Notes on maximum lasting d-shell moment and maximum instantaneous d-shell moment of crystals that contain titanium

The table below lists the maximum lasting d-shell moment and maximum instantaneous d-shell moment of 8 crystals that contain titanium, which I calculated with PBEsol+DMFT in w2dynamics. I did not relax the structures with the method used for these numbers. They were relaxed with PBEsol first. DMFT describes the paramagnet at 600 K. Mean atomic mass is taken from the formula and is not an output of the runs.

```
crystal              mean atomic mass (u)  max. lasting moment of a d shell (μB)  max. instantaneous moment of a d shell (μB)
MgTiN2 (I-42d)                      25.05                                    0.0                                         1.38
TiCrO3 (R3c)                        29.57                                    2.2                                         2.51
TiZnN2 (I-42d)                      35.32                                    0.0                                         1.34
BaTiS3 (P4mm)                       56.28                                    0.0                                         1.47
TiCoGe (P-62m)                      59.81                                    0.2                                         1.61
TiZnGaIr (F-43m)                    93.80                                    0.0                                         1.61
TiMnCo4Pb2 (P4/nmm)                 94.12                                    3.6                                         3.77
HfTiAg3 (P4mm)                     109.99                                    0.6                                         1.76
```

On the whole, the maximum instantaneous d-shell moment is larger where the maximum lasting d-shell moment is larger. Of all entries, TiMnCo4Pb2 comes out with the largest maximum instantaneous d-shell moment (3.77 μB). The smallest maximum instantaneous d-shell moment is that of TiZnN2, at 1.34 μB.